### Elastic constant C44 and shear modulus of crystals of space group I4/mmm

The table below lists the elastic constant C44 and shear modulus of 12 crystals of space group I4/mmm. All values were calculated with MACE-MPA-0 in MACE 0.3.16. We should add that whether every one of these crystals can be made is not something these calculations reveal. Some of them are only on paper.

| crystal | C44 (GPa) | shear modulus (GPa) |
|---|---|---|
| K5Sr2Sb3 | 9.58 | 9.6 |
| BaMnBiP | 22.78 | 25.1 |
| Mg3Pb2As2O2 | 29.90 | 31.1 |
| BaBe2P2 | 31.98 | 37.3 |
| SrMnSi2 | 32.64 | 30.1 |
| Ca5S4O | 32.89 | 39.5 |
| Y2Al5In | 58.00 | 50.4 |
| TaMn4Al8 | 66.65 | 74.7 |
| Ni3Cu4 | 97.75 | 62.3 |
| MnNi4Cu3 | 110.44 | 74.5 |
| Sc2InN3 | 131.21 | 120.9 |
| HfTi2CN2 | 155.06 | 181.4 |

- Among these crystals, the shear modulus is highest for HfTi2CN2, where it reaches 181.4 GPa. It is lowest for K5Sr2Sb3, at 9.6 GPa.
- There is a tendency in the table: where the shear modulus is higher, the elastic constant C44 is usually higher as well. It is a tendency, not a strict law, so some crystals may not follow it.
- We can see an exception when we compare Mg3Pb2As2O2 with SrMnSi2. Mg3Pb2As2O2 has the higher shear modulus (31.1 GPa against 30.1 GPa), and yet its elastic constant C44 of 29.90 GPa is lower than the 32.64 GPa of SrMnSi2.